### Crystals that contain antimony, with calculated maximum atomic spin moment and mean nearest-neighbour distance

Listed here are 6 crystals that contain antimony together with their maximum atomic spin moment and mean nearest-neighbour distance. The values were computed with PBEsol in VASP. Mean atomic masses follow from the formulas alone and are not part of the computed results.

```
crystal,structure,max. spin moment of an atom (μB),mean atomic mass (u),mean nearest-neighbour distance (Å)
CeSb,rock salt,0.7,130.9,3.13
TiGa3In2Sb6,Pmm2,0.7,101.4,2.69
FeSb3,Im-3,0.9,105.3,2.51
MnSb,Cmcm,2.6,88.3,2.65
Mn3WSb4,P2/m,2.9,104.5,2.67
Fe2SbO5,I4_1/amd,3.7,39.2,1.96
```

The largest mean nearest-neighbour distance in the table is that of CeSb, at 3.13 Å, and the smallest is that of Fe2SbO5, at 1.96 Å. In general, the maximum atomic spin moment is smaller where the mean nearest-neighbour distance is larger. Compared with FeSb3, Mn3WSb4 has a larger mean nearest-neighbour distance, 2.67 Å against 2.51 Å. Its maximum atomic spin moment, however, is larger: 2.9 μB against 0.9 μB.